The table lists the calculated density, mean nearest-neighbour distance and net spin moment per atom of 7 crystals of space group F-43m, obtained with r2SCAN in VASP.

| crystal | density (g/cm³) | mean nearest-neighbour distance (Å) | net moment per atom (μB) |
|---|---|---|---|
| Fe2CoSn | 9.0 | 2.5868 | 1.59 |
| NaNdMgHg | 5.9 | 3.3010 | 1.13 |
| Cr4CdCoO8 | 5.5 | 2.0003 | 1.07 |
| MgCr4CoO8 | 4.8 | 1.9783 | 1.07 |
| CoNi2Pd | 9.7 | 2.5031 | 0.92 |
| V4GaSe8 | 5.7 | 2.4225 | 0.39 |
| BaCaCoWO6 | 6.8 | 2.1160 | 0.30 |

Crystals with a larger mean nearest-neighbour distance generally have a higher density. The tendency does not hold for NaNdMgHg and CoNi2Pd: the mean nearest-neighbour distance of NaNdMgHg is larger (3.3010 Å against 2.5031 Å), while its density is lower (5.9 g/cm³ against 9.7 g/cm³). The mean density is 5.7 g/cm³ for the 3 crystals that contain oxygen and 7.6 g/cm³ for the remainder.